## Table of density, volume per atom and formation energy, crystals that contain cadmium

The table holds calculated density, volume per atom and formation energy of 14 crystals that contain cadmium. Method: PET-MAD-S 1.6. Program: UPET 0.3.1. The mean atomic mass follows directly from the formula. It was not calculated.

| crystal | structure | density (g/cm³) | volume per atom (Å³) | mean atomic mass (u) | formation energy (eV/atom) |
|---|---|---|---|---|---|
| Cd4HgTe4Se | Imm2 | 6.1 | 34.00 | 124 | -0.5254 |
| Cd4Te3S | P-4m2 | 5.5 | 32.53 | 108 | -0.6180 |
| Cd2TeSe | R-3m | 7.0 | 25.53 | 108 | -0.5193 |
| Na2CdAu4S4 | Ibam | 7.2 | 22.58 | 98 | -0.6166 |
| Cd2TeS | P3m1 | 5.3 | 30.00 | 96 | -0.6523 |
| CdSe | P3_221 | 6.2 | 25.54 | 96 | -0.6778 |
| Ca2Cd6SiGe | P4mm | 6.1 | 23.30 | 86 | -0.1662 |
| CdCu2SnSe4 | I-4 | 5.7 | 24.59 | 84 | -0.4477 |
| Zn4CdTeSe4 | Imm2 | 5.4 | 24.96 | 82 | -0.7800 |
| Cd5SeS4 | Imm2 | 4.9 | 26.01 | 77 | -0.8128 |
| BaCd2S3 | Cmmm | 4.6 | 27.76 | 76 | -1.1641 |
| MgCd2TeS2 | Cc | 4.5 | 27.39 | 73 | -0.9728 |
| ZnCd3S4 | Pm | 4.6 | 23.78 | 66 | -0.8665 |
| CdGeN2 | R3m | 6.5 | 13.57 | 53 | 0.1993 |

Crystals with a higher density mostly have a higher formation energy as well. Na2CdAu4S4 does not follow this. Its density is higher than that of Ca2Cd6SiGe, 7.2 g/cm³ against 6.1 g/cm³. Yet its formation energy is lower: -0.6166 eV/atom against -0.1662 eV/atom. The formation energy is highest for CdGeN2 (0.1993 eV/atom) and lowest for BaCd2S3 (-1.1641 eV/atom).